Below are the formation energy and lattice parameter a of 6 crystals of space group P6_3/mmc that contain boron. They come from LDA calculations in VASP. The mean atomic mass comes from the chemical formula, not from the calculations.

```json
[
  {"crystal": "BN", "formation energy (eV/atom)": -1.54, "a (Å)": 2.49, "mean atomic mass (u)": 12.41},
  {"crystal": "RuB2", "formation energy (eV/atom)": -0.30, "a (Å)": 2.88, "mean atomic mass (u)": 40.90},
  {"crystal": "OsB2", "formation energy (eV/atom)": -0.21, "a (Å)": 2.91, "mean atomic mass (u)": 70.62},
  {"crystal": "IrB2", "formation energy (eV/atom)": -0.06, "a (Å)": 3.04, "mean atomic mass (u)": 71.28},
  {"crystal": "BP", "formation energy (eV/atom)": 0.02, "a (Å)": 3.19, "mean atomic mass (u)": 20.89},
  {"crystal": "BAs", "formation energy (eV/atom)": 0.43, "a (Å)": 3.35, "mean atomic mass (u)": 42.87}
]
```

The two orders match fully. The crystals rank the same by lattice parameter a as by formation energy.